### Crystals that contain aluminium: band gaps

We use GPAW 26.7.0 with HSE06@PBE to calculate the band gaps of 10 crystals that contain aluminium. The table shows the results. Before these calculations, we relax the crystal structures with r2SCAN. The column for mean atomic mass needs no calculation, since the formula alone determines it.

```
crystal,structure,mean atomic mass (u),band gap (eV)
Al3Sb2P,Cm,59,1.33
AlGa4As5,Imm2,68,1.48
GaAlAs2,Pmc2_1,62,1.69
Al2BP3,P3m1,26,1.73
YAlP2,P3m1,44,2.09
InAlN2,Pna2_1,42,2.73
LaAl2InO6,R32,40,3.41
Mg3Al2S6,R3,29,4.09
BaLaAlO4,I4mm,52,4.60
AlHO2,Pa-3,15,7.41
```

At 7.41 eV, the band gap of AlHO2 is the largest band gap in the table. The smallest band gap belongs to Al3Sb2P, with 1.33 eV. As a rule, the table shows a smaller band gap for crystals whose mean atomic mass is higher. BaLaAlO4 does not follow this trend. Its mean atomic mass is higher than that of Al2BP3 (52 u against 26 u), but its band gap is larger (4.60 eV against 1.73 eV). For the band gap, we find a mean of 5.14 eV among the 3 crystals that contain oxygen and a mean of 2.16 eV among the others.